The table lists the calculated mean nearest-neighbour distance and band gap of 19 crystals of space group F-43m that contain silicon, obtained with r2SCAN in VASP. Mean atomic masses are taken from the formulas, not from the calculations.

```
crystal    mean nearest-neighbour distance (Å)  mean atomic mass (u)  band gap (eV)
Fe2PtSi                                   2.55                    84           0.00
MnNiRhSi                                  2.53                    61           0.00
SiSn6O8                                   1.94                    58           1.73
Cd4SiSnO8                                 1.94                    52           1.15
Fe2CoSi                                   2.41                    50           0.00
HfSiO4                                    1.67                    45           5.37
SiGe6O8                                   1.82                    39           2.77
Zn4SiSnO8                                 1.88                    38           2.01
SiGe5N8                                   1.88                    36           2.47
SnSiO4                                    1.66                    35           3.79
BaSiSO6                                   1.85                    33           0.00
Si7PbC8                                   1.91                    31           1.83
Mg4HfSiO8                                 1.87                    31           5.18
ZrSiO4                                    1.68                    31           5.43
Ti5SiN8                                   1.91                    27           0.73
Mg4SiSnO8                                 1.87                    27           3.96
Si7SnC8                                   1.90                    26           1.74
TiSiO4                                    1.65                    23           4.56
NaLiSiH6                                  1.72                     7           2.23
```

As a tendency, a smaller mean nearest-neighbour distance is found together with a larger band gap. Si7PbC8 runs against this tendency: its band gap is larger than that of BaSiSO6 (1.83 eV vs. 0.00 eV), but its mean nearest-neighbour distance is larger (1.91 Å vs. 1.85 Å).

The band gap does not follow one direction along TiSiO4 4.56 eV, ZrSiO4 5.43 eV, HfSiO4 5.37 eV, in which one element moves down its group. Averaged over the 11 crystals that contain oxygen, the band gap is 3.27 eV. The remaining crystals average 1.12 eV.